The following table summarizes calculated maximum zone-centre phonon frequency without LO shift, minimum optical phonon frequency and shear modulus for 18 crystals of space group C2/m that contain germanium. The calculations employed SevenNet-0 as implemented in SevenNet.

| crystal | max. phonon at Γ, no LO shift (cm⁻¹) | min. optical phonon at Γ (cm⁻¹) | shear modulus (GPa) |
|---|---|---|---|
| HfGeO4 | 894 | 80.03 | 40.74 |
| HfSi2GeO8 | 867 | 104.07 | 132.52 |
| ZrSi2GeO8 | 854 | 114.15 | 126.20 |
| Si2GeSnO8 | 847 | 137.67 | 132.58 |
| Al4GeO8 | 842 | 153.58 | 88.22 |
| Si2GePbO8 | 834 | 77.68 | 99.24 |
| Hf2SiGeO8 | 804 | 76.15 | 113.65 |
| SiGeSn2O8 | 789 | 117.11 | 107.90 |
| Ti2SiGeO8 | 787 | 88.81 | 120.41 |
| Ge2OF5 | 745 | −70.98 | 23.43 |
| ZrHfGe2O8 | 721 | −73.37 | 68.68 |
| Sr4GeSnO8 | 702 | 41.83 | 54.81 |
| Li4HgGeO4 | 683 | −96.01 | 37.51 |
| Hf2NbGeO8 | 616 | −160.16 | 88.00 |
| W2Si3Ge | 336 | 66.04 | 58.96 |
| Ta8Nb2Ge5 | 256 | 37.53 | 34.13 |
| BaNi2GeAs | 247 | 34.22 | 19.10 |
| Ge4Te2SeS | 163 | −116.50 | 36.16 |

A higher shear modulus is, for the most part, accompanied by a higher minimum optical phonon frequency. One departure from the trend concerns Hf2NbGeO8 and Ta8Nb2Ge5: the shear modulus of Hf2NbGeO8 is higher (88.00 GPa versus 34.13 GPa), yet its minimum optical phonon frequency (−160.16 cm⁻¹) is lower than that of Ta8Nb2Ge5 (37.53 cm⁻¹). The 8 crystals that contain silicon have a mean shear modulus of 111.43 GPa, compared with 49.08 GPa for the remaining entries. The phonon frequencies are tabulated with imaginary values reported as negative numbers. Any such value signals that the structure is not stable in this configuration.